For 7 films with (100) faces that contain fluorine, the mean nearest-neighbour distance and ionisation energy were calculated in GPAW with PBEsol. The results are tabulated here.

| crystal | crystal structure | film | mean nearest-neighbour distance (Å) | ionisation energy (eV) |
|---|---|---|---|---|
| Sr2Zn2AsPF2(100) | – | 8 Å, P at the surface | 2.3909 | 3.6 |
| Sr2Zn2SbAsF2(100) | – | 8 Å, Sb at the surface | 2.4480 | 3.3 |
| CaHgF4(100) | Cmmm | 10.9 Å | 2.2351 | 7.8 |
| Cd3Br4F2(100) | I4/mmm | 4.0 Å | 2.3735 | 6.4 |
| PtF4(100) | Fdd2 | 13.9 Å | 1.9037 | 8.6 |
| PbBrF(100) | P4/nmm | 6.2 Å | 2.6195 | 5.9 |
| BaSrF4(100) | P4/nmm | 6.3 Å | 2.5073 | 6.2 |

Range of the ionisation energy: from 3.3 eV for Sr2Zn2SbAsF2(100) to 8.6 eV for PtF4(100). In most cases, the mean nearest-neighbour distance is smaller where the ionisation energy is higher.

PbBrF(100) has a higher ionisation energy than Sr2Zn2SbAsF2(100) (5.9 eV against 3.3 eV). Its mean nearest-neighbour distance is nevertheless larger: 2.6195 Å against 2.4480 Å. The 3 crystals that contain strontium have a mean ionisation energy of 4.4 eV, the others one of 7.2 eV.